We calculate the mean nearest-neighbour distance and formation energy of 9 crystals of three elements. We use PBEsol and run the calculations in VASP 6.6.1. The table below shows the results.

```
crystal,structure,mean nearest-neighbour distance (Å),formation energy (eV/atom)
Ga5InSb6,R3,2.66,-0.095
In8As5P3,P2,2.58,-0.195
SnBi2Se4,I-4m2,2.91,-0.305
PbSnS2,Imma,2.89,-0.501
Co2NiSi6,I4/mmm,2.29,-0.571
CsCu2I3,Cmcm,2.79,-0.775
Ga3ClO4,P4/mmm,2.10,-1.337
Mg5CuO6,Cmmm,2.09,-2.438
GdTiO3,cubic perovskite,2.09,-3.210
```

As a rule, a higher formation energy comes with a larger mean nearest-neighbour distance. The rule is a tendency, not a law. An exception is Ga5InSb6 against SnBi2Se4. Its formation energy is higher (−0.095 eV/atom against −0.305 eV/atom), yet its mean nearest-neighbour distance is smaller (2.66 Å against 2.91 Å). In8As5P3 and PbSnS2 give one more counterexample. Here In8As5P3 has the higher formation energy: −0.195 eV/atom versus −0.501 eV/atom. But the mean nearest-neighbour distance of In8As5P3 is 2.58 Å, and that value is smaller than the 2.89 Å of PbSnS2.